This section turns to 17 crystals of space group P4/mmm that contain copper, whose volume per atom and density of states near the Fermi level were computed with LDA as implemented in GPAW and are listed in the table that follows.

| crystal | volume per atom (Å³) | DOS within 0.2 eV of the Fermi level (states/eV per atom) |
|---|---|---|
| TiCu | 13.1 | 1.039 |
| FeCu | 10.9 | 0.991 |
| AlCuRh2 | 12.6 | 0.974 |
| Ti2CuRu | 13.6 | 0.930 |
| Cu2RuMo | 12.6 | 0.692 |
| TiAl5Cu | 15.1 | 0.593 |
| InCuTe2 | 23.6 | 0.464 |
| Al4CuRu | 15.8 | 0.453 |
| GaCuS2 | 15.0 | 0.356 |
| CuAu | 14.0 | 0.294 |
| AlCu3 | 11.6 | 0.293 |
| ZnNiCu2 | 11.0 | 0.263 |
| Ga2Cu | 14.7 | 0.250 |
| AlNi2Cu | 10.8 | 0.242 |
| Al4Ni2CuAg | 12.6 | 0.223 |
| Al2NiCu | 11.9 | 0.216 |
| AlCuPd2 | 13.0 | 0.176 |

The highest density of states near the Fermi level in the table is found for TiCu, namely 1.039 states/eV per atom, and the lowest for AlCuPd2, namely 0.176 states/eV per atom. No clear relation between the density of states near the Fermi level and the volume per atom emerges from these results. The mean density of states near the Fermi level is 0.854 states/eV per atom among the 3 crystals that contain titanium and 0.420 states/eV per atom among those that do not.